## Elastic constant C11 and mean nearest-neighbour distance of crystals of space group R3m that contain sulfur

The table covers 16 crystals of space group R3m that contain sulfur. Each row gives the elastic constant C11 and mean nearest-neighbour distance as calculated with PET-OMat-S+D3(BJ) in UPET 0.3.1.

| crystal | C11 (GPa) | mean nearest-neighbour distance (Å) |
|---|---|---|
| Al2SeS | 100.31 | 2.3842 |
| K4PbCS | 20.70 | 2.8101 |
| InS | 73.29 | 2.5356 |
| Hg5TeSe2S2 | 62.51 | 2.6284 |
| Zn7Se2S5 | 123.76 | 2.3490 |
| Ga4TeSe2S | 84.98 | 2.4702 |
| Sc4CdAs4S | 64.99 | 2.5705 |
| Sb2Te2S | 33.75 | 2.8966 |
| Zn3Cd2SeS4 | 94.41 | 2.4039 |
| BiSbSe2S | 69.09 | 2.8081 |
| Zn5Te3S2 | 93.13 | 2.4531 |
| MoSeS | 194.98 | 2.4420 |
| Cd4HgS5 | 85.65 | 2.5408 |
| Bi2Sb2Se3S3 | 71.45 | 2.7827 |
| ScSbTe2S | 76.60 | 2.7953 |
| Ga4Se3S | 98.25 | 2.4400 |

- There is a tendency for the elastic constant C11 to be lower where the mean nearest-neighbour distance is larger.
- The trend breaks for ScSbTe2S and Sc4CdAs4S. Although ScSbTe2S has the larger mean nearest-neighbour distance of the two (2.7953 Å and 2.5705 Å), its elastic constant C11 is higher, at 76.60 GPa against 64.99 GPa.
- The mean elastic constant C11 is 99.97 GPa among the 9 crystals that contain selenium and 64.02 GPa among the others.
- Zn5Te3S2 and MoSeS have nearly the same mean nearest-neighbour distance (2.4531 Å and 2.4420 Å), but clearly different elastic constants C11: 93.13 GPa and 194.98 GPa.